The entries of the following table give the distance to the site's neighbours, maximum gap near the Fermi level and change in volume per atom of 10 point defects in crystals that contain carbon, as computed with PBE in VASP 6.6.1.

<table>
<tr><th>crystal</th><th>crystal structure</th><th>defect</th><th>mean distance to neighbours (Å)</th><th>max. gap near the Fermi level (eV)</th><th>change in volume (%)</th></tr>
<tr><td>Ca2SiCO6</td><td>R32</td><td>Mg-doped, cell of 40 atoms</td><td>2.20</td><td>3.731</td><td>-3.0</td></tr>
<tr><td>C</td><td>diamond</td><td>P-doped, cell of 54 atoms</td><td>1.71</td><td>3.694</td><td>2.8</td></tr>
<tr><td>Si6GeC5</td><td>P31m</td><td>N-doped, cell of 36 atoms</td><td>1.92</td><td>1.585</td><td>-0.4</td></tr>
<tr><td>ZnHgC2O6</td><td>R-3</td><td>Ag-doped, cell of 40 atoms</td><td>2.40</td><td>1.575</td><td>-0.6</td></tr>
<tr><td>SiC</td><td>zinc blende</td><td>Sn-doped, cell of 32 atoms</td><td>2.11</td><td>1.412</td><td>3.0</td></tr>
<tr><td>Al2CS</td><td>R3m</td><td>7.14% Ge</td><td>1.99</td><td>0.918</td><td>-0.2</td></tr>
<tr><td>CoCO3</td><td>R-3c</td><td>25% Cu</td><td>2.17</td><td>0.880</td><td>0.3</td></tr>
<tr><td>Si3SnC4</td><td>P3m1</td><td>N-doped, cell of 32 atoms</td><td>2.05</td><td>0.739</td><td>-0.5</td></tr>
<tr><td>SiPbC2</td><td>P3m1</td><td>8.33% Ga</td><td>2.03</td><td>0.352</td><td>-2.0</td></tr>
<tr><td>TiSiC2</td><td>P3m1</td><td>P-doped, cell of 48 atoms</td><td>2.40</td><td>0.312</td><td>1.5</td></tr>
</table>

For the 3 crystals that contain oxygen, the distance to the site's neighbours averages 2.26 Å. The remaining entries average 2.03 Å. The distance to the site's neighbours and the maximum gap near the Fermi level do not appear to be related in any consistent way for these crystals.